For 12 germanium vacancies, the table gives the outward shift of the neighbours and maximum shift of a host atom as obtained from MACE-MPA-0 calculations carried out with MACE 0.3.16.

```
crystal	crystal structure	defect	mean outward shift of neighbours (Å)	max. shift of a host atom (Å)
SiGeSn2	P3m1	Ge vacancy (next to 4 Si), cell of 31 atoms	-0.625	2.20
SiGe	Imm2	Ge vacancy, −1.2% biaxial strain in the (110) plane, cell of 31 atoms	-0.294	0.32
Nb5Ge3B	P6_3/mcm	Ge vacancy, cell of 35 atoms	-0.017	0.11
SiGe5C2	P3m1	Ge vacancy (next to 3 Ge and 1 Si), cell of 31 atoms	-0.366	0.43
Si2GeSn	Pmm2	Ge vacancy, −2.4% biaxial strain in the (001) plane, cell of 31 atoms	-0.245	0.47
Ge3N4	P6_3/m	Ge vacancy, cell of 27 atoms	-0.049	0.23
Si10Ge12SnPb	P1	Ge vacancy (site 6 of 12), cell of 23 atoms	-0.461	1.78
Si7Ge3	C2	Ge vacancy (site 2 of 2), cell of 39 atoms	-0.289	0.33
Si3Ge7	R3m	Ge vacancy (site 2 of 7), cell of 29 atoms	-0.330	0.39
Si4Ge4SnC	Cm	Ge vacancy (site 1 of 4), cell of 29 atoms	-0.420	0.64
Cr2GeC	P6_3/mmc	Ge vacancy, cell of 31 atoms	0.008	0.02
Si5Ge	I-4m2	Ge vacancy, cell of 29 atoms	-0.311	0.32
```

The maximum shift of a host atom and the outward shift of the neighbours run roughly against each other: a larger maximum shift of a host atom usually comes with a smaller outward shift of the neighbours. The Ge vacancy in Si2GeSn and the Ge vacancy in Si5Ge show that the rule can fail. The maximum shift of a host atom is larger for the Ge vacancy in Si2GeSn (0.47 Å) than for the Ge vacancy in Si5Ge (0.32 Å), whereas the outward shift of the neighbours is larger for the Ge vacancy in Si2GeSn (−0.245 Å) than for the Ge vacancy in Si5Ge (−0.311 Å). Among the entries, 9 crystals contain silicon. Their outward shift of the neighbours averages −0.371 Å, while the others average −0.019 Å.